Computed band gap on the k-point mesh and net spin moment per atom of crystals of space group Cmcm that contain fluorine

Below are 12 crystals of space group Cmcm that contain fluorine. Their band gap on the k-point mesh and net spin moment per atom come from PBE+U calculations carried out in VASP. Zero stands for any gap under 0.1 eV.

| crystal | gap on the k-point mesh (eV) | net moment per atom (μB) |
|---|---|---|
| NaZrNiF7 | 5.13 | 0.200 |
| Ca3FeF8 | 3.96 | 0.333 |
| CsKMnF6 | 3.19 | 0.333 |
| MnWO3F2 | 3.17 | 0.000 |
| MnMoO3F2 | 2.66 | 0.000 |
| Ba3VF10 | 2.60 | 0.071 |
| CsTiCoF7 | 2.48 | 0.300 |
| LiNi2AgF6 | 2.29 | 0.000 |
| KVZnF7 | 2.02 | 0.100 |
| VTl3F8 | 0.94 | 0.000 |
| MnCrO3F2 | 0.31 | 0.714 |
| Li2CrOF4 | 0.00 | 0.250 |

The band gap on the k-point mesh hardly separates CsKMnF6 from MnWO3F2 (3.19 eV and 3.17 eV), while the net spin moment per atom does: 0.333 μB for CsKMnF6, 0.000 μB for MnWO3F2. The band gap on the k-point mesh and the net spin moment per atom vary here without a clear connection.

Some of the crystals here exist only on paper. Calculations of this type do not decide whether they can be made.